The density of states near the Fermi level and Fermi velocity below were calculated for 8 crystals that contain vanadium with optB86b-vdW, using VASP. The structures were relaxed beforehand with PBE, a different method. The mean atomic mass follows from the formula alone and was not calculated.

| crystal | DOS within 0.2 eV of the Fermi level (states/eV per atom) | mean Fermi velocity (×10⁵ m/s) | mean atomic mass (u) |
|---|---|---|---|
| VB2 (P6/mmm) | 0.4 | 4.801 | 24.19 |
| TaVC2 (R-3m) | 0.4 | 4.751 | 63.98 |
| VGeSnC (Pmm2) | 0.6 | 3.652 | 63.57 |
| V2H (C2/m) | 0.7 | 3.334 | 34.30 |
| VCoSi2 (P4/mmm) | 0.9 | 1.961 | 41.51 |
| VFeIrGe (F-43m) | 0.8 | 1.884 | 92.91 |
| VFeCoGe (F-43m) | 0.5 | 1.848 | 59.59 |
| VFeNiGe (F-43m) | 1.1 | 1.783 | 59.53 |

- At 4.801 ×10⁵ m/s, the Fermi velocity of VB2 is the highest in the table. At 1.783 ×10⁵ m/s, that of VFeNiGe is the lowest.
- Fermi velocity and density of states near the Fermi level mostly run opposite: a higher Fermi velocity usually comes with a lower density of states near the Fermi level.
- Not all crystals follow this. V2H has a higher Fermi velocity than VFeCoGe (3.334 ×10⁵ m/s against 1.848 ×10⁵ m/s) but a higher density of states near the Fermi level (0.7 states/eV per atom against 0.5 states/eV per atom).
- VFeIrGe (1.884 ×10⁵ m/s) and VFeCoGe (1.848 ×10⁵ m/s) hardly differ in Fermi velocity, but their density of states near the Fermi level is 0.8 states/eV per atom and 0.5 states/eV per atom.